Crystals of two elements: elastic constant C44, density, minimum direct gap and Young's modulus

For each of 18 crystals of two elements, elastic constant C44, density, minimum direct gap and Young's modulus are given. These were obtained with WC, run in SIESTA 5.4.2.

```
crystal               C44 (GPa)  density (g/cm³)  minimum direct gap (eV)  Young's modulus (GPa)
CsBr (CsCl type)            9.4              4.7                     4.68                  26.47
MgTe (wurtzite)             9.9              3.8                     2.53                  29.52
PbTe (rock salt)           13.6              8.2                     0.73                  67.36
ZnSe (wurtzite)            20.2              5.2                     1.38                  63.35
CdSe2 (Pa-3)               21.9              6.2                     0.79                  55.66
MgTe (NiAs type)           22.8              4.8                     1.92                  61.92
Li3P (P6_3/mmc)            25.2              1.4                     2.13                  81.56
InP (wurtzite)             26.1              4.7                     0.59                  81.32
ZnTe (zinc blende)         30.4              5.6                     1.24                  59.55
ZnO (P4_2/mnm)             37.8              5.5                     0.94                  98.07
ZnSe2 (Pa-3)               40.6              5.9                     0.89                  92.37
Mg2Si (antifluorite)       47.5              2.0                     1.93                 114.14
HfC (zinc blende)          55.4             10.1                     0.19                  66.02
Si3Ge (P-4m2)              69.9              3.1                     0.58                 141.13
SnO2 (rutile)              79.6              6.6                     0.30                 199.39
SnC (zinc blende)         110.2              6.6                     0.85                 204.26
MgO (rock salt)           141.1              3.5                     4.43                 290.83
AlN (rock salt)           318.9              4.1                     5.62                 540.71
```

Where the elastic constant C44 is higher, the Young's modulus is usually higher as well. The trend is not followed by ZnTe and PbTe. The elastic constant C44 of ZnTe is higher (30.4 GPa, against 13.6 GPa for PbTe), while the Young's modulus of ZnTe, at 59.55 GPa, is lower than the 67.36 GPa of PbTe.